Computed band gap, density, maximum zone-centre phonon frequency without LO shift and mean nearest-neighbour distance of crystals of space group R-3m

The table lists band gap, density, maximum zone-centre phonon frequency without LO shift and mean nearest-neighbour distance for 10 crystals of space group R-3m. All values were calculated with PBEsol in Quantum ESPRESSO. Band gaps calculated with PBEsol are usually smaller than measured ones.

```
crystal    band gap (eV)  density (g/cm³)  max. phonon at Γ, no LO shift (cm⁻¹)  mean nearest-neighbour distance (Å)
RhRu               0.000           12.621                                   217                                 2.66
NiRu               0.000           10.978                                   249                                 2.51
NiCu               0.000            9.448                                   301                                 2.47
CaHfN2             0.470            7.995                                   619                                 2.29
Zr2CN              0.000            7.052                                   633                                 2.30
HfSi5N8            1.835            5.567                                   935                                 1.84
Y2Sc3N5            0.000            5.133                                   605                                 2.30
Cs2MgS2O6          4.800            4.095                                   929                                 1.87
KScO2              3.624            3.594                                   523                                 2.28
KAsS2              1.038            3.307                                   280                                 2.72
```

At 935 cm⁻¹, HfSi5N8 has the highest maximum zone-centre phonon frequency without LO shift in the table. At the other end stands RhRu, with 217 cm⁻¹. Crystals with a larger mean nearest-neighbour distance mostly have a lower maximum zone-centre phonon frequency without LO shift. The rule has exceptions.

The tendency fails for Zr2CN and KScO2. The mean nearest-neighbour distance is 2.30 Å for Zr2CN and 2.28 Å for KScO2. The maximum zone-centre phonon frequency without LO shift is 633 cm⁻¹ for Zr2CN and 523 cm⁻¹ for KScO2, so that of Zr2CN is higher. The 4 crystals that contain nitrogen have a mean maximum zone-centre phonon frequency without LO shift of 698 cm⁻¹. For the others the mean is 416 cm⁻¹.